## Substitution energy and density of states near the Fermi level for point defects in crystals that contain silicon

We calculated the substitution energy and density of states near the Fermi level of 12 point defects in crystals that contain silicon with PBEsol, using Quantum ESPRESSO, and the results are listed below.

| crystal | crystal structure | defect | substitution energy (eV) | DOS within 0.4 eV of the Fermi level (states/eV per atom) |
|---|---|---|---|---|
| Si5Sn3 | P3m1 | Ga-doped, cell of 32 atoms | 0.0 | 0.2 |
| SiSn | P3m1 | As-doped, cell of 24 atoms | 0.5 | 0.3 |
| MoSiC2 | P3m1 | Fe-doped, cell of 32 atoms | 0.3 | 0.4 |
| Si2GeC | P-4m2 | B-doped, cell of 32 atoms | -0.8 | 0.2 |
| CoNiSi4 | R-3m | Zn-doped, cell of 24 atoms | 0.8 | 0.3 |
| SiGeSn | P3m1 | Ga-doped, cell of 24 atoms | 0.0 | 0.1 |
| NiRuSi4 | P4/mmm | Pd-doped, cell of 24 atoms | 0.0 | 0.3 |
| Si4Ge3C | Amm2 | P-doped, cell of 32 atoms | -2.5 | 0.1 |
| Ni4Si3Ge | R3 | As-doped, cell of 32 atoms | 0.6 | 0.4 |
| YRu2Si2 | I4/mmm | Ge-doped, cell of 25 atoms | 0.6 | 0.5 |
| Ni3IrSi3Ge | Pm | Ga-doped, cell of 32 atoms | 0.3 | 0.3 |
| Si3Ge2Sn2C3 | P3m1 | B-doped, cell of 30 atoms | -0.6 | 0.1 |

- On the whole, a higher density of states near the Fermi level goes with a higher substitution energy in this table. Expect some exceptions.
- The tendency does not hold for Fe-doped MoSiC2 and Zn-doped CoNiSi4. The density of states near the Fermi level of Fe-doped MoSiC2 is 0.4 states/eV per atom and that of Zn-doped CoNiSi4 is 0.3 states/eV per atom, but the substitution energy of Fe-doped MoSiC2 (0.3 eV) is lower than that of Zn-doped CoNiSi4 (0.8 eV).
- The highest substitution energy in the table belongs to Zn-doped CoNiSi4 (0.8 eV). The lowest substitution energy belongs to P-doped Si4Ge3C (-2.5 eV).

We consider neutral defects only, with energies for atoms exchanged with the pure elements.